Crystals of space group Pnma: band gaps

Below you'll find the band gaps of 9 crystals of space group Pnma. Everything was calculated in GPAW at the LDA level. The atomic positions and cells were relaxed with PBE first. Just to be clear, the mean atomic mass comes from the formula, not from the calculations.

| crystal | mean atomic mass (u) | band gap (eV) |
|---|---|---|
| CsPbBr3 | 116.0 | 2.670 |
| GeTe | 100.1 | 0.554 |
| CsPbCl3 | 89.3 | 3.058 |
| CsPbI3 | 144.2 | 2.347 |
| BiSeCl | 107.8 | 1.409 |
| NiGe | 65.7 | 0.000 |
| FeAs | 65.4 | 0.000 |
| TiB | 29.3 | 0.000 |
| TiSi | 38.0 | 0.000 |

- There's a general trend here: the higher the mean atomic mass, the larger the band gap, more or less.
- CsPbI3 and CsPbCl3 don't follow the trend. The mean atomic mass of CsPbI3 is 144.2 u, that of CsPbCl3 89.3 u, yet CsPbI3 has the smaller band gap: 2.347 eV against 3.058 eV.
- Of the crystals listed, 3 contain lead. Their band gap averages 2.692 eV, against 0.327 eV for the remaining ones.